# Computed ionisation energy, electron affinity, minimum direct gap and surface energy across films that contain silver

Here we look at 7 films that contain silver. Their ionisation energy, electron affinity, minimum direct gap and surface energy were calculated in the unnamed code with r2SCAN+D4, and the table below shows the results.

```
crystal,crystal structure,film,ionisation energy (eV),electron affinity (eV),minimum direct gap (eV),surface energy (J/m²)
Li4CuAgSb2(11-20),R3m,6.9 Å,3.500,3.26,0.2,0.7
InAg2BS4(100),I-4,13.9 Å,5.196,3.62,1.6,0.8
AgGaS2(110),I-42d,10.2 Å,6.214,4.07,2.2,0.6
Ga2AgAsSe2(100),I-4m2,4.0 Å,4.522,4.13,0.4,0.5
Ag2S3(100),Fdd2,12.0 Å,5.579,4.40,1.2,0.6
KAg2AsO4(100),I-42m,8.8 Å,5.529,4.43,1.1,0.5
Ag2O3(110),Fdd2,16.2 Å,6.338,6.07,0.3,1.8
```

Crystals with a larger electron affinity tend to have a higher ionisation energy as well. Contrary to this tendency, KAg2AsO4(100) has a larger electron affinity than AgGaS2(110) (4.43 eV against 4.07 eV), while its ionisation energy is lower (5.529 eV against 6.214 eV). The ionisation energy ranges from 3.500 eV for Li4CuAgSb2(11-20) up to 6.338 eV for Ag2O3(110).